**Ionisation energy and band gap for a set of films that contain platinum**

The following values of ionisation energy and band gap were calculated for 12 films that contain platinum with r2SCAN, using VASP.

| crystal | crystal structure | film | ionisation energy (eV) | band gap (eV) |
|---|---|---|---|---|
| Na2PtH6(110) | Fm-3m | 10.2 Å | 6.5 | 4.098 |
| Cs2PtH3F3(110) | Fmm2 | 9.3 Å | 5.7 | 2.909 |
| Cs2PtBr6(110) | Fm-3m | 11.7 Å | 6.6 | 1.566 |
| K2PtBr6(111) | Fm-3m | 17.3 Å | 6.5 | 1.463 |
| Cs2PtI6(111) | Fm-3m | 19.5 Å | 5.6 | 0.886 |
| K2PtC2(11-20) | P-3m1 | 5.2 Å | 1.2 | 0.882 |
| PtSnSe(001) | P2_13 | 6.4 Å | 5.4 | 0.844 |
| PtS(101) | P4_2/mmc | 18.1 Å | 5.6 | 0.662 |
| PtSbAs(001) | P2_13 | 6.2 Å | 5.0 | 0.394 |
| Na2PtC2(11-20) | P-3m1 | 9.1 Å | 3.4 | 0.264 |
| YPtSb(110) | half-Heusler | 4.6 Å | 3.5 | 0.226 |
| Ti2Pt2SiGe(11-20) | R3m | 8.3 Å | 4.3 | 0.163 |

Crystals with a higher ionisation energy tend to have a larger band gap. PtSbAs(001) and K2PtC2(11-20) run against this tendency: PtSbAs(001) has the higher ionisation energy (5.0 eV against 1.2 eV), yet its band gap is smaller (0.394 eV against 0.882 eV). Ti2Pt2SiGe(11-20) and Na2PtC2(11-20) form a further exception: Ti2Pt2SiGe(11-20) has the higher ionisation energy (4.3 eV against 3.4 eV), yet its band gap is smaller than that of Na2PtC2(11-20) (0.163 eV against 0.264 eV). Na2PtH6(110) and Cs2PtBr6(110) have nearly the same ionisation energy (6.5 eV and 6.6 eV), but their band gap differs clearly: 4.098 eV against 1.566 eV. Na2PtH6(110) shows the largest band gap, 4.098 eV, while Ti2Pt2SiGe(11-20) shows the smallest band gap, 0.163 eV.